For 10 crystals of space group C2/m, the lattice parameter b and Fermi velocity were calculated with LDA, using VASP, and are listed in the table.

```
crystal   b (Å)  mean Fermi velocity (×10⁵ m/s)
CoGeTe2  3.7976                            5.64
InNiPt2  2.9091                            4.13
CdNiPt2  2.7704                            3.36
ZnNiPt2  2.7206                            3.50
NiRu     2.5736                            3.42
CoNi2Ru  2.5022                            2.23
NiCu     2.4537                            2.40
FeCoNi2  2.4262                            2.60
MnCoNi2  2.3961                            2.11
MnFe3    2.3958                            2.95
```

The highest Fermi velocity in the table belongs to CoGeTe2, at 5.64 ×10⁵ m/s, and the lowest to MnCoNi2, at 2.11 ×10⁵ m/s. Crystals with a larger lattice parameter b tend to have a higher Fermi velocity as well. For CoNi2Ru and MnFe3, the relation is reversed. The lattice parameter b of CoNi2Ru is larger (2.5022 Å against 2.3958 Å), but its Fermi velocity is lower (2.23 ×10⁵ m/s against 2.95 ×10⁵ m/s).